Selected point defects in crystals that contain zirconium: calculated density of states near the Fermi level and substitution energy

The 9 point defects in crystals that contain zirconium below are listed with their density of states near the Fermi level and substitution energy, computed by r2SCAN in VASP.

<table>
<tr><th>crystal</th><th>crystal structure</th><th>defect</th><th>DOS within 0.4 eV of the Fermi level (states/eV per atom)</th><th>substitution energy (eV)</th></tr>
<tr><td>ZrB2</td><td>P6/mmm</td><td>W-doped, cell of 24 atoms</td><td>0.168</td><td>2.9</td></tr>
<tr><td>Zr3VC4</td><td>Pm-3m</td><td>Mo-doped, cell of 32 atoms</td><td>0.357</td><td>0.3</td></tr>
<tr><td>Zr3HfCN3</td><td>P3m1</td><td>F-doped, cell of 32 atoms</td><td>0.253</td><td>-2.7</td></tr>
<tr><td>Zr3TiSi4</td><td>Pm</td><td>Al-doped, cell of 32 atoms</td><td>0.334</td><td>0.7</td></tr>
<tr><td>ZrAl</td><td>WC type</td><td>W-doped, cell of 36 atoms</td><td>0.914</td><td>0.6</td></tr>
<tr><td>ZrHfSi2</td><td>Amm2</td><td>Ga-doped, cell of 24 atoms</td><td>0.279</td><td>0.2</td></tr>
<tr><td>Zr5Ga3O</td><td>P6_3/mcm</td><td>Pb-doped, cell of 36 atoms</td><td>0.561</td><td>2.4</td></tr>
<tr><td>Zr5TaGe4</td><td>P4/m</td><td>Sb-doped, cell of 30 atoms</td><td>0.577</td><td>0.7</td></tr>
<tr><td>ZrTe</td><td>WC type</td><td>Ti-doped, cell of 36 atoms</td><td>0.244</td><td>0.8</td></tr>
</table>

The data show no systematic dependence of substitution energy on density of states near the Fermi level. The substitution energy is highest for W-doped ZrB2 and lowest for F-doped Zr3HfCN3, at 2.9 eV and -2.7 eV respectively.